For 7 crystals with the Heusler structure we computed the lattice parameter a and formation energy at the PBEsol level in VASP 6.6.1. The results are given in the following table.

| crystal | a (Å) | formation energy (eV/atom) |
|---|---|---|
| LiAl2Ru | 5.9793 | -0.47 |
| LiAl2Pt | 6.0369 | -0.84 |
| LiAg2P | 6.2176 | -0.15 |
| TaNbAl2 | 6.3964 | 0.04 |
| Ta2InMo | 6.5582 | 0.25 |
| Zr2ZnPd | 6.6184 | -0.38 |
| In2CuSn | 7.0777 | 0.24 |

Crystals with a higher formation energy tend to have a larger lattice parameter a as well, though not in every case. For TaNbAl2 against Zr2ZnPd it works the other way: the higher formation energy belongs to TaNbAl2 (0.04 eV/atom against -0.38 eV/atom), but the lattice parameter a of TaNbAl2 is smaller (6.3964 Å against 6.6184 Å). On average, the lattice parameter a is 6.0779 Å for the 3 crystals that contain lithium and 6.6627 Å for all others.